## Survey of density of states near the Fermi level and Fermi velocity across crystals that contain palladium

Listed below are 11 crystals that contain palladium together with their density of states near the Fermi level and Fermi velocity, each obtained from a PBEsol calculation in FLEUR. The geometries used here are not relaxed with the same method as the properties. They come from an earlier relaxation with PBE.

| crystal | structure | DOS within 0.2 eV of the Fermi level (states/eV per atom) | mean Fermi velocity (×10⁵ m/s) |
|---|---|---|---|
| ZnPd | P4/mmm | 0.222 | 10.54 |
| LiPd2Sn | Heusler | 0.414 | 8.40 |
| PdBi2 | I4/mmm | 0.439 | 8.26 |
| Au2Pd | I4/mmm | 0.408 | 7.76 |
| PdPtBiSb | P3m1 | 0.554 | 7.01 |
| NaPdPtSb | P3m1 | 0.534 | 5.04 |
| PdS | wurtzite | 0.904 | 4.20 |
| PdS | NiAs type | 0.508 | 3.69 |
| Co2PdPt | Pmmm | 1.236 | 2.84 |
| CoNi2Pd | C2/m | 1.265 | 2.55 |
| CoNi2Pd | Cmmm | 1.429 | 2.34 |

On balance, a higher density of states near the Fermi level goes with a lower Fermi velocity in this set. An exception is PdPtBiSb compared with PdS (NiAs type): although the density of states near the Fermi level of PdPtBiSb is higher (0.554 states/eV per atom against 0.508 states/eV per atom), its Fermi velocity is higher (7.01 ×10⁵ m/s against 3.69 ×10⁵ m/s). At 10.54 ×10⁵ m/s, the Fermi velocity of ZnPd exceeds that of every other entry, and at 2.34 ×10⁵ m/s, the Fermi velocity of CoNi2Pd (Cmmm) is below all the rest.